### Films that contain cadmium: ionisation energy, electron affinity, band gap and surface energy

The table below gives the ionisation energy, electron affinity, band gap and surface energy of 6 films that contain cadmium, calculated with PBE in VASP.

```
crystal           crystal structure    film  ionisation energy (eV)  electron affinity (eV)  band gap (eV)  surface energy (J/m²)
CdF2(111)                  fluorite  15.8 Å                    8.25                   5.242            3.0                  0.312
MgCdS2(11-20)                  P3m1   6.2 Å                    6.20                   3.644            2.6                  0.445
CdS(10-10)                 wurtzite  18.1 Å                    5.95                   4.648            1.3                  0.323
CdSe(10-10)                wurtzite   3.8 Å                    5.64                   3.946            1.7                  0.199
CdHgTeS(11-20)                  R3m   8.9 Å                    5.42                   4.436            1.0                  0.105
In4CdAs4S(11-20)                R3m   6.5 Å                    5.03                   4.289            0.7                  0.446
```

The band gap is largest for CdF2(111) and smallest for In4CdAs4S(11-20), with values of 3.0 eV and 0.7 eV. As a rule, the ionisation energy is higher where the band gap is larger, though the trend is not strict. One exception is CdSe(10-10). Its band gap of 1.7 eV is larger than the 1.3 eV of CdS(10-10), but its ionisation energy, 5.64 eV, is lower than that of CdS(10-10), 5.95 eV.